Band gaps for a set of crystals that contain oxygen

For 9 crystals that contain oxygen, the band gaps were calculated with HSE06@PBE in GPAW, and the results are collected in the table. Before these calculations, the structures were relaxed with a different method, PBE. The mean atomic mass in the table is not a result of the calculations but follows directly from the chemical formula.

| crystal | structure | band gap (eV) | mean atomic mass (u) |
|---|---|---|---|
| NaLaSn2O6 | P4/mmm | 2.92 | 49.53 |
| WMoO6 | P2_1/m | 1.77 | 46.97 |
| LaTaO4 | P-4m2 | 3.91 | 63.98 |
| YTaO4 | P-4m2 | 4.38 | 55.64 |
| GeSnO3 | C2/c | 2.30 | 47.87 |
| Hf4SiGeSn2O16 | P-4m2 | 4.79 | 54.50 |
| ZrO2 | fluorite | 5.32 | 41.07 |
| BaSrHf2O6 | Pmm2 | 5.38 | 67.79 |
| TaPb2BiO6 | Amm2 | 2.70 | 90.03 |

Of the crystals in the table, BaSrHf2O6 has the largest band gap at 5.38 eV, and WMoO6 has the smallest, at 1.77 eV. There is no obvious connection here between the band gap and the mean atomic mass. With 5.32 eV and 5.38 eV, ZrO2 and BaSrHf2O6 are nearly matched in band gap. In mean atomic mass, however, they differ clearly: 41.07 u for ZrO2 and 67.79 u for BaSrHf2O6.